Crystals of space group I4/m that contain oxygen and their density of states near the Fermi level and lattice parameter a

We calculated the density of states near the Fermi level and lattice parameter a of 9 crystals of space group I4/m that contain oxygen with r2SCAN. The runs were done in VASP. The table shows the results.

```
crystal    DOS within 0.2 eV of the Fermi level (states/eV per atom)   a (Å)
Sr2TiIrO6                                                       0.45  5.5521
Sr2MgReO6                                                       0.34  5.5605
TiRuPb2O6                                                       0.24  5.5676
Sr2TiNbO6                                                       0.22  5.6112
Sr2HfRuO6                                                       0.29  5.6433
Sr2ZrRuO6                                                       0.27  5.6671
Sr2HfTaO6                                                       0.22  5.7129
Sr2ZrNbO6                                                       0.24  5.7320
Ba2NbSnO6                                                       0.17  5.9261
```

The lattice parameter a and the density of states near the Fermi level tend to move in opposite directions. A larger lattice parameter a mostly goes with a lower density of states near the Fermi level. Compare Sr2HfRuO6 and TiRuPb2O6. Sr2HfRuO6 has a larger lattice parameter a, 5.6433 Å against 5.5676 Å. Yet its density of states near the Fermi level is higher, 0.29 states/eV per atom against 0.24 states/eV per atom. Compare also Sr2ZrRuO6 with Sr2TiNbO6. Sr2ZrRuO6 has the larger lattice parameter a of the two (5.6671 Å and 5.6112 Å). Even so, the density of states near the Fermi level of Sr2ZrRuO6 is higher: 0.27 states/eV per atom, against 0.22 states/eV per atom for Sr2TiNbO6. The density of states near the Fermi level ranges from 0.17 states/eV per atom for Ba2NbSnO6 to 0.45 states/eV per atom for Sr2TiIrO6.

Not every crystal in this list may be possible to make. The calculations do not decide this. Some exist only on paper.